Calculations with VASP at the LDA level furnish the maximum shift of a host atom and outward shift of the neighbours of the 17 point defects in crystals that contain gallium collected in the following table.

| crystal | crystal structure | defect | max. shift of a host atom (Å) | mean outward shift of neighbours (Å) |
|---|---|---|---|---|
| MgGa2O4 | spinel | Ga-on-Mg antisite, cell of 28 atoms | 0.0 | -0.036 |
| AlGaSbAs | Pm | Al-on-As antisite (site 2 of 2), cell of 32 atoms | 0.1 | 0.011 |
| AlGa3In2Sb6 | P3m1 | Al-on-In antisite (site 1 of 2), cell of 36 atoms | 0.1 | -0.109 |
| Nb3Ga3N8 | P-6 | N vacancy (next to 3 Ga), cell of 27 atoms | 0.1 | -0.124 |
| Ga5InSbP5 | P3m1 | P-on-Ga antisite (site 4 of 5), cell of 36 atoms | 0.1 | 0.045 |
| GaInSb2 | P-4m2 | In-on-Ga antisite, cell of 32 atoms | 0.1 | 0.132 |
| Ga2SbAs | P-4m2 | Sb-on-As antisite (site 1 of 2), cell of 24 atoms | 0.1 | 0.122 |
| Ga5InSbAs5 | P3m1 | As-on-Ga antisite (site 5 of 5), cell of 36 atoms | 0.2 | 0.141 |
| GaInN2 | P3m1 | In-on-Ga antisite (site 1 of 4), cell of 48 atoms | 0.2 | 0.156 |
| Li2GaRh | F-43m | Li vacancy (next to 4 Ga and 4 Li), cell of 31 atoms | 0.2 | -0.135 |
| AlGa2AsP2 | P3m1 | Ga vacancy (next to 4 P), cell of 23 atoms | 0.2 | -0.162 |
| GaIn2AsP2 | P3m1 | P vacancy (next to 1 Ga and 3 In), cell of 23 atoms | 0.2 | -0.224 |
| AlGaB2N4 | P3m1 | B-on-Ga antisite, cell of 32 atoms | 0.3 | -0.228 |
| GaInAsP | R3m | As vacancy, +1.5% biaxial strain in the (0001) plane, cell of 27 atoms | 0.5 | -0.265 |
| Ga5SbAs4 | R3m | As vacancy (site 4 of 4), cell of 29 atoms | 0.6 | -0.364 |
| GaInSbAs | P3m1 | As vacancy, cell of 35 atoms | 0.6 | -0.432 |
| GaAlSb2 | R3m | Sb vacancy (next to 1 Al and 3 Ga), cell of 27 atoms | 0.7 | -0.409 |

At 0.156 Å, the outward shift of the neighbours of the In-on-Ga antisite in GaInN2 is the largest in the table, whereas that of the As vacancy in GaInSbAs, at -0.432 Å, is the smallest. Taken as a whole, the table shows the outward shift of the neighbours decreasing as the maximum shift of a host atom increases, albeit not in every case. Compare the In-on-Ga antisite in GaInN2 with the Ga-on-Mg antisite in MgGa2O4. With 0.2 Å against 0.0 Å, the In-on-Ga antisite in GaInN2 has a larger maximum shift of a host atom, yet its outward shift of the neighbours of 0.156 Å is larger than the -0.036 Å of the Ga-on-Mg antisite in MgGa2O4.